Arsenic vacancies in crystals that contain arsenic: calculated outward shift of the neighbours and maximum shift of a host atom

In the table below are the outward shift of the neighbours and maximum shift of a host atom of 7 arsenic vacancies in crystals that contain arsenic. These values were not taken from elsewhere but calculated by us with PBEsol in GPAW.

```
crystal	crystal structure	defect	mean outward shift of neighbours (Å)	max. shift of a host atom (Å)
Al3As2P	P3m1	As vacancy (site 1 of 2), cell of 53 atoms	-0.3	0.33
AlAs	wurtzite	As vacancy, cell of 47 atoms	-0.3	0.35
GaAs	wurtzite	As vacancy, cell of 35 atoms	-0.2	0.38
AlGa2As3	Imm2	As vacancy (next to 1 Al and 3 Ga), cell of 29 atoms	-0.3	0.39
Al2Ga3In2As7	Cm	As vacancy (next to 3 Al and 1 In), cell of 27 atoms	-0.2	1.01
Al3In2Sb2As3	Cm	As vacancy (site 2 of 3), cell of 29 atoms	-0.2	1.05
Ga6SbAs5	P3m1	As vacancy (site 1 of 5), cell of 35 atoms	-0.6	2.03
```

We see no clear relation between the outward shift of the neighbours and the maximum shift of a host atom in this table.